# Densities of states near the Fermi level for a set of crystals that contain arsenic

For 9 crystals that contain arsenic, we calculated the densities of states near the Fermi level with r2SCAN in the unnamed plane-wave code, and the results are collected in the table below. The crystal structures used here had previously been relaxed with PBEsol. From the formula alone, the mean atomic mass is fixed, so it is not a computed result.

| crystal | structure | mean atomic mass (u) | DOS within 0.2 eV of the Fermi level (states/eV per atom) |
|---|---|---|---|
| AlGaAsN | Pmm2 | 46.41 | 0.122 |
| GaAl3As4 | P-3m1 | 56.29 | 0.247 |
| CaFe2As2 | I4/mmm | 60.32 | 0.449 |
| Mn3WAs2P2 | Pm | 70.06 | 0.410 |
| In5As3N2 | R3m | 82.69 | 0.128 |
| Mo5As4 | I4/m | 86.60 | 0.418 |
| CaHfAsBr | Pmm2 | 93.35 | 0.615 |
| AlIn2Sb2As | P3m1 | 95.84 | 0.022 |
| BaPd2As2 | I4/mmm | 100.00 | 0.423 |

Comparing the density of states near the Fermi level with the mean atomic mass across the table reveals no clear trend.